Table of distance to the site's neighbours and change in volume per atom for antimony-doped crystals

The 11 antimony-doped crystals in the table come with their distance to the site's neighbours and change in volume per atom. These are PBEsol results from VASP.

| crystal | crystal structure | defect | mean distance to neighbours (Å) | change in volume (%) |
|---|---|---|---|---|
| CdGeO3 | R-3c | Sb-doped, cell of 40 atoms | 2.0169 | 3.5 |
| MgZnGe2O6 | R3 | Sb-doped, cell of 40 atoms | 2.0652 | 3.2 |
| MgSiN2 | I-42d | Sb-doped, cell of 40 atoms | 2.3312 | 2.5 |
| Co | hcp | Sb-doped, cell of 36 atoms | 2.5459 | 2.1 |
| CaCuO2 | P4/mmm | Sb-doped, cell of 32 atoms | 2.4938 | 1.9 |
| AlGaAsN | P3m1 | Sb-doped, cell of 36 atoms | 2.5406 | 1.6 |
| Si | diamond | Sb-doped, cell of 32 atoms | 2.5704 | 1.4 |
| ZnCd2HgSe3S | Pm | Sb-doped, cell of 32 atoms | 2.6855 | 0.8 |
| NaAuTe | P6_3/mmc | Sb-doped, cell of 24 atoms | 2.6082 | 0.7 |
| Au2Pb | cubic Laves | Sb-doped, cell of 24 atoms | 3.3098 | −0.4 |
| Li5GaTeN2 | P4/mmm | Sb-doped, cell of 36 atoms | 2.8734 | −0.6 |

Sb-doped CdGeO3 has the largest change in volume per atom here (3.5 %). Sb-doped Li5GaTeN2 has the smallest (−0.6 %). In this table, the change in volume per atom tends to drop as the distance to the site's neighbours rises.

Sb-doped Co and Sb-doped CaCuO2 go against this tendency. Sb-doped Co has the larger distance to the site's neighbours (2.5459 Å against 2.4938 Å), but its change in volume per atom is larger (2.1 % against 1.9 %). Among the entries, 3 contain oxygen. Their change in volume per atom averages 2.9 %, while the other crystals average 1.0 %.